**Table of density of states near the Fermi level and maximum shift of a host atom for point defects in crystals that contain hafnium**

For 8 point defects in crystals that contain hafnium, the density of states near the Fermi level and maximum shift of a host atom were calculated with r2SCAN in the unnamed plane-wave code and are given in the table.

```
crystal    crystal structure                                               defect  DOS within 0.4 eV of the Fermi level (states/eV per atom)  max. shift of a host atom (Å)
CaMgHf2P4             P4/mmm                    Ca interstitial, cell of 33 atoms                                                       0.16                            2.2
Hf3CN2                I4/mmm                     O interstitial, cell of 31 atoms                                                       0.20                            0.3
HfH2                  I4/mmm                    Hf interstitial, cell of 25 atoms                                                       0.24                            1.1
Hf3N2                   R-3m                     N interstitial, cell of 36 atoms                                                       0.26                            0.1
ZrHfBe10              P6/mmm           Be vacancy (site 3 of 3), cell of 35 atoms                                                       0.27                            0.1
HfTaNb4N6               Amm2  N vacancy (next to 5 Nb and 1 Ta), cell of 23 atoms                                                       0.31                            0.0
ZrHfTiN3                P3m1                  Ti-on-Hf antisite, cell of 24 atoms                                                       0.36                            0.1
Hf4CN2                I4/mmm           Hf vacancy (5-fold site), cell of 34 atoms                                                       0.38                            0.1
```

Density of states near the Fermi level ranges from 0.16 states/eV per atom for the Ca interstitial in CaMgHf2P4 to 0.38 states/eV per atom for the Hf vacancy in Hf4CN2. As a rule, a higher density of states near the Fermi level goes with a smaller maximum shift of a host atom, though not in every case. An exception: the Hf vacancy in Hf4CN2, with density of states near the Fermi level 0.38 states/eV per atom, has a maximum shift of a host atom of 0.1 Å, while the N vacancy in HfTaNb4N6, with density of states near the Fermi level 0.31 states/eV per atom, has 0.0 Å. So the Hf vacancy in Hf4CN2 has the higher density of states near the Fermi level, but its maximum shift of a host atom is larger. The 5 crystals that contain nitrogen have a mean density of states near the Fermi level of 0.30 states/eV per atom, the others one of 0.22 states/eV per atom.